**Density of states near the Fermi level, surface energy and work function of films with (11-20) faces**

Below are the density of states near the Fermi level, surface energy and work function of 11 films with (11-20) faces. They come from PBEsol calculations in PySCF.

```
crystal           crystal structure    film  DOS within 0.2 eV of the Fermi level (states/eV per atom)  surface energy (J/m²)  work function (eV)
Pt2Te2SeS(11-20)               P3m1   7.8 Å                                                        0.6                    1.1                5.05
CdSnSb2(11-20)                 P3m1   6.9 Å                                                        0.7                    0.4                4.79
SiGe2Pb(11-20)                  R3m   6.3 Å                                                        0.4                    0.6                4.76
SiGePbC(11-20)                 P3m1   5.7 Å                                                        0.4                    0.9                4.71
NbWMo(11-20)                   P3m1   4.5 Å                                                        1.1                    3.1                4.71
SnGeSiC(11-20)                  R3m   5.6 Å                                                        0.4                    1.2                4.69
AlAg(11-20)                    R-3m   7.3 Å                                                        0.3                    1.0                4.42
TaAs(11-20)                 WC type  11.8 Å                                                        0.4                    2.3                4.41
AlAu2Sn(11-20)                P-6m2   6.1 Å                                                        0.3                    0.8                4.39
PdBi(11-20)               NiAs type   8.5 Å                                                        0.5                    0.8                4.38
Bi(11-20)                      R-3m  18.1 Å                                                        0.4                    0.6                4.22
```

Density of states near the Fermi level and surface energy vary without a clear pattern across the table. The surface energy ranges from 0.4 J/m² for CdSnSb2(11-20) to 3.1 J/m² for NbWMo(11-20).